The table lists the mean nearest-neighbour distance, band gap and density of 13 crystals of space group P1, calculated with PBE+D3(BJ) in GPAW.

| crystal | mean nearest-neighbour distance (Å) | band gap (eV) | density (g/cm³) |
|---|---|---|---|
| SbAsP2 | 2.43 | 0.00 | 5.04 |
| NbWMoS6 | 2.41 | 0.00 | 5.98 |
| Te7Se5 | 2.64 | 0.00 | 6.25 |
| TeSe5 | 2.49 | 0.25 | 5.72 |
| Ga3InSe4 | 2.51 | 0.66 | 5.58 |
| TaNbBr5Cl3 | 2.48 | 0.84 | 4.78 |
| AlGa6InAs4P4 | 2.41 | 0.97 | 4.56 |
| YTaIBr7 | 2.58 | 1.24 | 4.72 |
| YTaBr3Cl5 | 2.45 | 1.38 | 3.83 |
| YTaBr7F | 2.42 | 1.61 | 4.45 |
| ZrHfBr7Cl | 2.53 | 2.75 | 4.52 |
| As5P3O12 | 1.72 | 3.01 | 3.64 |
| Sb3As5O12 | 1.85 | 3.26 | 4.71 |

Averaged over the 3 crystals that contain selenium, the band gap is 0.30 eV, compared with 1.51 eV for the others. The density and the band gap tend to move in opposite directions across the table. The tendency does not hold for Sb3As5O12 and YTaBr3Cl5. Although Sb3As5O12 has a larger band gap (3.26 eV, against 1.38 eV for YTaBr3Cl5), its density of 4.71 g/cm³ is higher than the 3.83 g/cm³ of YTaBr3Cl5.